## Effective hole mass, formation energy and band gap of crystals that contain tellurium

The 9 crystals that contain tellurium in the table below were treated with PBE+D3(BJ) in VASP, and their calculated effective hole mass, formation energy and band gap are listed.

```
crystal         structure  hole mass (mₑ)  formation energy (eV/atom)  band gap (eV)
Ga5InTe5Se             Cm           0.332                       -0.32           0.50
Ga6Te2Se3S           P321           0.188                       -0.49           0.61
InTeCl             P6_3mc           0.368                       -0.58           0.62
Ga8Te3Se3S2            Cm           0.221                       -0.47           0.64
WMoTeSe2S              Pm           0.988                       -0.57           0.74
Al6In2Te2Se3S3       P3m1           0.674                       -0.54           0.78
MgZn2HgTe4          P-4m2           0.185                       -0.40           0.81
W4TeS7                 Cm           0.755                       -0.82           0.91
BiTeCl             P6_3mc           0.704                       -0.63           1.19
```

WMoTeSe2S shows the largest effective hole mass (0.988 mₑ) and MgZn2HgTe4 the smallest (0.185 mₑ). The effective hole mass broadly decreases as the formation energy increases across the table. The comparison of Ga5InTe5Se with Ga6Te2Se3S runs counter to this trend. Although Ga5InTe5Se has the higher formation energy of the two (-0.32 eV/atom against -0.49 eV/atom), its effective hole mass is larger (0.332 mₑ against 0.188 mₑ). Crystals that contain gallium, of which there are 3, show a mean effective hole mass of 0.247 mₑ, against 0.612 mₑ for the rest of the table. A similar formation energy does not imply a similar effective hole mass: InTeCl and WMoTeSe2S, at -0.58 eV/atom and -0.57 eV/atom, have effective hole masses of 0.368 mₑ and 0.988 mₑ respectively.